### Calculated Fermi velocity and density of states near the Fermi level of crystals that contain silicon

The table lists the Fermi velocity and density of states near the Fermi level of 9 crystals that contain silicon, calculated with LAK in VASP 6.6.1. Prior to these calculations, the structures were relaxed with PBE. The mean atomic mass in the table is taken from the chemical formula, not from the calculations.

| crystal | structure | mean Fermi velocity (×10⁵ m/s) | DOS within 0.2 eV of the Fermi level (states/eV per atom) | mean atomic mass (u) |
|---|---|---|---|---|
| Si2Sn | P6/mmm | 11.5 | 0.52 | 58 |
| Si2Sn | antifluorite | 12.6 | 0.50 | 58 |
| SiGeSn2 | P3m1 | 4.3 | 0.18 | 85 |
| NbVSiC | R3m | 3.6 | 0.88 | 46 |
| TiNbSiC | R3m | 4.5 | 0.56 | 45 |
| ZnSiSb2 | P3m1 | 3.8 | 0.24 | 84 |
| SiPb3 | R3m | 6.1 | 0.26 | 162 |
| PtIrSi | half-Heusler | 10.8 | 0.29 | 138 |
| CoPtSi | half-Heusler | 7.0 | 0.42 | 94 |

At 0.88 states/eV per atom, the density of states near the Fermi level of NbVSiC is the highest in the set. That of SiGeSn2, 0.18 states/eV per atom, is the lowest. In most cases, a higher mean atomic mass goes with a lower density of states near the Fermi level. The tendency does not hold for SiPb3 and SiGeSn2. The mean atomic mass of SiPb3 is higher, 162 u against 85 u, but its density of states near the Fermi level, 0.26 states/eV per atom, is higher than that of SiGeSn2, 0.18 states/eV per atom. PtIrSi and ZnSiSb2 form a further exception: PtIrSi has the higher mean atomic mass (138 u against 84 u), yet its density of states near the Fermi level is higher than that of ZnSiSb2 (0.29 states/eV per atom against 0.24 states/eV per atom).